**Elemental crystals: computed transverse speed of sound, Young's modulus, longitudinal speed of sound and Fermi velocity**

Here are 7 elemental crystals. For each one we give the transverse speed of sound, Young's modulus, longitudinal speed of sound and Fermi velocity, calculated with PBEsol in GPAW 26.7.0.

```
crystal  structure  transverse speed of sound (km/s)  Young's modulus (GPa)  longitudinal speed of sound (km/s)  mean Fermi velocity (×10⁵ m/s)
Si          I4/mmm                              4.51                  113.9                               8.132                           17.62
Ge          I4/mmm                              2.59                   84.3                               4.591                           16.45
Sb             bcc                              1.87                   73.2                               3.702                           14.75
Hf             fcc                              1.87                  124.6                               3.557                            4.76
Au             hcp                              1.28                   87.8                               3.359                           12.74
Sr             hcp                              1.56                   17.1                               2.765                            2.52
K              hcp                              1.20                    3.6                               2.480                            7.91
```

Compare the Fermi velocity with the longitudinal speed of sound. On the whole, a higher Fermi velocity comes with a higher longitudinal speed of sound. Au and Hf break the pattern. Au has the higher Fermi velocity, at 12.74 ×10⁵ m/s against 4.76 ×10⁵ m/s. Its longitudinal speed of sound, 3.359 km/s, is lower than the 3.557 km/s of Hf. Of all crystals here, Si has the highest Fermi velocity: 17.62 ×10⁵ m/s. Sr has the lowest Fermi velocity: 2.52 ×10⁵ m/s.